### Mean nearest-neighbour distance and minimum direct gap calculated for single layers

For 17 single layers, the mean nearest-neighbour distance and minimum direct gap are given in the following table. The values were obtained from calculations with PBE in VASP 6.6.1.

```
crystal        mean nearest-neighbour distance (Å)  minimum direct gap (eV)
CaSnO2                                        2.17                    1.955
CrCl3                                         2.36                    1.956
AlAs                                          2.36                    2.257
W3TeS5                                        2.45                    1.691
MgSnS2                                        2.50                    1.782
Al2TeSe                                       2.57                    1.878
GaAsTeSe2                                     2.67                    0.850
In6Te3SeS2                                    2.69                    1.293
Sc2Bi2Te2SeS3                                 2.70                    0.907
BiCl3                                         2.75                    3.391
AlI3                                          2.78                    2.453
ScIn2SbTe4Se2                                 2.85                    0.390
InGeSbTe4                                     2.95                    0.744
LuBiI6                                        3.02                    3.039
CdSnI4                                        3.08                    2.152
CaI2                                          3.16                    4.403
InI                                           3.24                    2.160
```

The minimum direct gap ranges from 0.390 eV for ScIn2SbTe4Se2 to 4.403 eV for CaI2. No clear relation between mean nearest-neighbour distance and minimum direct gap can be seen in this table. When the mean minimum direct gap is taken separately, 1.108 eV is obtained for the 7 crystals that contain tellurium and 2.555 eV for the others.